# Elastic constant C12, transverse speed of sound, mean nearest-neighbour distance and shear modulus in crystals that contain tungsten

We calculated the elastic constant C12, transverse speed of sound, mean nearest-neighbour distance and shear modulus of 11 crystals that contain tungsten. The method was PET-OMat-S. The program was UPET 0.3.1. The results are collected in the table below.

\begin{tabular}{lrrrrr}
\hline
crystal & structure & C12 (GPa) & transverse speed of sound (km/s) & mean nearest-neighbour distance (Å) & shear modulus (GPa) \\
\hline
CrWMo2N4 & P-3m1 & 200 & 4.34 & 2.1396 & 193.8 \\
TiTaWC3 & I4mm & 237 & 3.89 & 2.1428 & 176.1 \\
V6WN7 & R-3 & 202 & 3.64 & 2.0249 & 102.3 \\
Ta2WC3 & P-3m1 & 211 & 3.40 & 2.2157 & 169.1 \\
WMo3 & P4/mmm & 201 & 3.14 & 2.7415 & 121.4 \\
Ni8W & I4/mmm & 96 & 2.94 & 2.5078 & 92.8 \\
VWSi & I4mm & 153 & 2.85 & 2.6464 & 83.9 \\
Pt2WMo & P4/mmm & 92 & 2.77 & 2.7349 & 138.3 \\
Ta2WMo3 & P4/mmm & 163 & 2.50 & 2.7694 & 87.3 \\
Ta2W4Mo & R-3m & 190 & 2.49 & 2.7427 & 105.8 \\
TiTaW2 & P4/mmm & 179 & 1.58 & 2.7832 & 37.2 \\
\hline
\end{tabular}

- A pattern appears when we sort by transverse speed of sound. As the transverse speed of sound becomes higher, the shear modulus mostly becomes higher. Some crystals may break the pattern.
- Not every crystal follows this trend. Compare V6WN7 with Pt2WMo. V6WN7 has the higher transverse speed of sound of the two, 3.64 km/s against 2.77 km/s. Yet its shear modulus is lower, 102.3 GPa against 138.3 GPa.
- The shear modulus is highest for CrWMo2N4. Its value is 193.8 GPa. The shear modulus is lowest for TiTaW2. Its value is 37.2 GPa.